Here we look at 7 crystals that contain beryllium. Their density and volume per atom were calculated with PBE, using the unnamed plane-wave code, and are collected in the table. The mean atomic mass in the table is simply derived from the formula of each crystal.

| crystal | structure | density (g/cm³) | mean atomic mass (u) | volume per atom (Å³) |
|---|---|---|---|---|
| BeRe | CsCl type | 14 | 98 | 11.36 |
| BeCdS4 | I222 | 3 | 42 | 19.87 |
| Be2Te | CdI2 type | 5 | 49 | 16.14 |
| Be3Te2Se | P6/mmm | 3 | 60 | 33.32 |
| Be2Se | Cmmm | 4 | 32 | 13.54 |
| V2Be | P6_3/mmc | 5 | 37 | 12.30 |
| Be3PbO | Pm-3m | 7 | 50 | 11.63 |

If we order the crystals by volume per atom, the density mostly falls along the list. A case that runs against it is Be2Te, whose volume per atom of 16.14 Å³ exceeds the 13.54 Å³ of Be2Se, while its density of 5 g/cm³ is higher than the value for Be2Se, 4 g/cm³. The mean atomic mass of Be2Te is 49 u, compared with 32 u for Be2Se. This difference is large enough to outweigh the larger volume per atom of Be2Te, and it explains why Be2Te is the denser crystal.